The 8 single layers in the table below are compared by their minimum direct gap, ionisation energy and electron affinity, which were computed with VASP at the HSEsol level. The crystal structures used here had already been relaxed with PBE before these calculations were carried out.

```
crystal,minimum direct gap (eV),ionisation energy (eV),electron affinity (eV)
HfNb2MoSe4S4,0.51,6.21,5.70
Hf3TeS5,0.85,5.52,4.82
Sn2Se3S,1.50,6.64,5.23
Bi2Se2S,1.70,6.55,5.14
Sc2GeTe4,1.76,5.78,4.27
Sc2Se2S,2.91,6.97,4.84
PbI2,3.53,7.12,3.94
SnO,4.01,6.08,2.19
```

The electron affinity ranges from 2.19 eV for SnO, which has the smallest electron affinity, up to 5.70 eV for HfNb2MoSe4S4, which has the largest electron affinity. The electron affinity and the minimum direct gap appear to be inversely linked, since a larger electron affinity generally comes with a smaller minimum direct gap in this set. Not all crystals fit this pattern, as the case of Bi2Se2S and Hf3TeS5 shows: the electron affinity of Bi2Se2S is larger (5.14 eV against 4.82 eV), while its minimum direct gap is larger (1.70 eV against 0.85 eV). With an electron affinity of 4.82 eV, Hf3TeS5 is very close to Sc2Se2S at 4.84 eV, yet the minimum direct gap of Hf3TeS5 is 0.85 eV compared with 2.91 eV for Sc2Se2S. Among the 5 crystals that contain sulfur, the electron affinity averages 5.15 eV, whereas the other crystals average 3.47 eV.